This memo covers 10 elemental crystals. Their Debye temperature, Young's modulus and elastic constant C11 come from PBE calculations run in ABINIT and are given in the table that follows.

```
crystal  structure  elastic Debye temperature (K)  Young's modulus (GPa)  C11 (GPa)
Ba             bcc                         101.20                   13.3       11.2
Tl             bcc                          77.44                   15.9       30.1
Te          P3_221                         163.62                   38.9       32.0
Al             hcp                         364.06                   56.8      114.9
Si         diamond                         631.54                  151.9      152.4
Ta             bcc                         253.97                  177.1      263.8
Mo             bcc                         457.58                  312.4      462.5
W              bcc                         368.88                  382.7      512.2
Re             fcc                         405.03                  478.9      557.1
Ir             fcc                         432.14                  554.9      590.4
```

The highest Debye temperature in the table belongs to Si, and the lowest Debye temperature belongs to Tl. Sorting by Debye temperature and by Young's modulus gives broadly similar orders, since crystals with a higher Debye temperature tend to have a higher Young's modulus. Si and W go against this tendency. The Debye temperature of Si (631.54 K) is higher than that of W (368.88 K), yet its Young's modulus (151.9 GPa) is lower than the Young's modulus of W (382.7 GPa). Although the Debye temperature of Al (364.06 K) almost matches that of W (368.88 K), the Young's modulus does not: 56.8 GPa against 382.7 GPa.